**Computed distance to the site's neighbours and change in volume per atom for point defects in crystals that contain hafnium**

The table below lists the distance to the site's neighbours and change in volume per atom of 14 point defects in crystals that contain hafnium, all calculated with PET-OMAD-S in UPET 0.3.1.

```
crystal     crystal structure                      defect  mean distance to neighbours (Å)  change in volume (%)
Hf2TiCN2                 I4mm   W-doped, cell of 30 atoms                            2.242                 0.141
Hf2Al3Au                 R-3m                    12.5% Zr                            3.117                 0.259
HfGe2                    Cmcm                    12.5% Bi                            2.840                 6.750
Hf4CN3                   C2/m                    6.25% Zr                            2.290                 0.224
HfNb2Mo3N6              P-6m2                     16.7% C                            2.159                 0.476
Hf3TiN4                I4/mmm   P-doped, cell of 32 atoms                            2.401                 3.728
Hf2Ti3N5               I4/mmm   C-doped, cell of 50 atoms                            2.121                 0.298
HfSnS4                   P2_1  Sb-doped, cell of 24 atoms                            2.538                11.502
Hf5Sb4               P6_3/mcm  Ta-doped, cell of 36 atoms                            3.180                -0.497
Hf3Ti2MoN6                 Pm                    16.7% Cl                            2.529                 9.869
ZrHf5N6                 P-6m2                     6.67% W                            2.199                -0.840
Zr3HfCN3                 I4mm                     16.7% O                            2.355                 0.183
Zr2HfTiSi4                 Pm                    12.5% Nb                            2.666                -0.936
HfTiSi4                  Amm2                      25% Al                            2.679                 2.622
```

The change in volume per atom does not follow the distance to the site's neighbours in any recognisable way here. The largest distance to the site's neighbours in the table belongs to Ta-doped Hf5Sb4 (3.180 Å), the smallest to C-doped Hf2Ti3N5 (2.121 Å).